**Maximum shift of a host atom, defect formation energy and outward shift of the neighbours of point defects in crystals that contain arsenic from calculation**

All values of maximum shift of a host atom, defect formation energy and outward shift of the neighbours in the table refer to 18 point defects in crystals that contain arsenic and were computed with GPAW 26.7.0 at the PBEsol level.

| crystal | crystal structure | defect | max. shift of a host atom (Å) | defect formation energy (eV) | mean outward shift of neighbours (Å) |
|---|---|---|---|---|---|
| B3AsP2 | P3m1 | As vacancy, cell of 23 atoms | 0.13 | 4.9 | 0.132 |
| Al4As3P | Pmm2 | Al-on-P antisite, −2.4% biaxial strain in the (001) plane, cell of 32 atoms | 0.33 | 4.2 | 0.112 |
| Al5GaAs6 | P3m1 | As vacancy (site 1 of 6), cell of 35 atoms | 0.50 | 3.8 | -0.323 |
| Ca3Ag3AsP2 | P-62m | Ca vacancy, cell of 26 atoms | 0.18 | 3.7 | -0.042 |
| GaAl3As4 | Amm2 | Al-on-As antisite (next to 4 Al), cell of 32 atoms | 0.11 | 3.7 | 0.095 |
| Sr2AsH | P4/mmm | As vacancy, cell of 31 atoms | 0.08 | 3.3 | 0.081 |
| Al2GaAs3 | P3m1 | As vacancy (next to 1 Al and 3 Ga), cell of 23 atoms | 0.53 | 3.1 | -0.201 |
| In2AsP | Pm | As vacancy (site 2 of 3), cell of 23 atoms | 0.68 | 2.3 | -0.207 |
| GaAlAs2 | P2/m | Al vacancy, cell of 31 atoms | 0.67 | 2.2 | -0.048 |
| GaAs | Pa-3 | As vacancy, cell of 31 atoms | 0.95 | 2.0 | -0.352 |
| AlAs | Pa-3 | As-on-Al antisite, cell of 32 atoms | 0.31 | 2.0 | 0.027 |
| Ga3Sb2As | P3m1 | Ga vacancy (next to 4 Sb), cell of 23 atoms | 0.40 | 2.0 | -0.374 |
| AlGa2InAs4 | P3m1 | As-on-Ga antisite (site 2 of 2), cell of 32 atoms | 0.11 | 1.7 | 0.095 |
| Al2In2SbAs3 | R3m | Sb vacancy, cell of 31 atoms | 0.52 | 1.5 | -0.276 |
| CaLi2ZrAs4 | P4mm | As-on-Li antisite, cell of 32 atoms | 0.14 | 1.4 | 0.050 |
| AlGa2As3 | Imm2 | Ga-on-Al antisite, cell of 30 atoms | 0.01 | 0.2 | 0.005 |
| AlGa5As6 | Cm | Al-on-Ga antisite (site 3 of 5), cell of 24 atoms | 0.01 | -0.2 | -0.005 |
| AlIn4As4P | Cm | Al-on-In antisite (site 4 of 4), cell of 30 atoms | 0.14 | -0.4 | -0.135 |

Of all entries, the As vacancy in B3AsP2 shows the largest outward shift of the neighbours, 0.132 Å, and the Ga vacancy in Ga3Sb2As the smallest, -0.374 Å. The maximum shift of a host atom tends to decrease as the outward shift of the neighbours increases, so that crystals whose outward shift of the neighbours is larger mostly show a smaller maximum shift of a host atom. For the Al-on-P antisite in Al4As3P and the Al-on-Ga antisite in AlGa5As6 the tendency does not hold. With 0.112 Å, the outward shift of the neighbours of the Al-on-P antisite in Al4As3P is larger than the -0.005 Å of the Al-on-Ga antisite in AlGa5As6, yet its maximum shift of a host atom, 0.33 Å, is larger than 0.01 Å.